**Calculated mean nearest-neighbour distance and formation energy of crystals that contain indium**

Using UPET 0.3.1 at the PET-OMAD-S level, the mean nearest-neighbour distance and formation energy were computed for 7 crystals that contain indium, and the table below reports them.

```json
[
  {"crystal": "Ta3In5", "structure": "Im-3m", "mean nearest-neighbour distance (Å)": 2.95, "formation energy (eV/atom)": 0.43},
  {"crystal": "In4SbAs3", "structure": "Cm", "mean nearest-neighbour distance (Å)": 2.66, "formation energy (eV/atom)": -0.15},
  {"crystal": "ZnInPS", "structure": "R3m", "mean nearest-neighbour distance (Å)": 2.39, "formation energy (eV/atom)": -0.45},
  {"crystal": "Ga4InAs2P3", "structure": "R3m", "mean nearest-neighbour distance (Å)": 2.39, "formation energy (eV/atom)": -0.31},
  {"crystal": "In5As3N2", "structure": "R3m", "mean nearest-neighbour distance (Å)": 2.36, "formation energy (eV/atom)": 0.09},
  {"crystal": "Sc3In2BN6", "structure": "P3m1", "mean nearest-neighbour distance (Å)": 2.17, "formation energy (eV/atom)": -0.70},
  {"crystal": "Al2InN3", "structure": "I4/mmm", "mean nearest-neighbour distance (Å)": 2.02, "formation energy (eV/atom)": -0.66}
]
```

Comparing the columns shows that a larger mean nearest-neighbour distance mostly accompanies a higher formation energy, even if the pattern has exceptions. The tendency does not hold for In5As3N2 and ZnInPS. Here the crystal with the higher formation energy is In5As3N2 (0.09 eV/atom against -0.45 eV/atom), but the mean nearest-neighbour distance of In5As3N2 (2.36 Å) is smaller than that of ZnInPS (2.39 Å). These calculations leave open whether all the crystals can be made, since some of them have so far existed only on paper.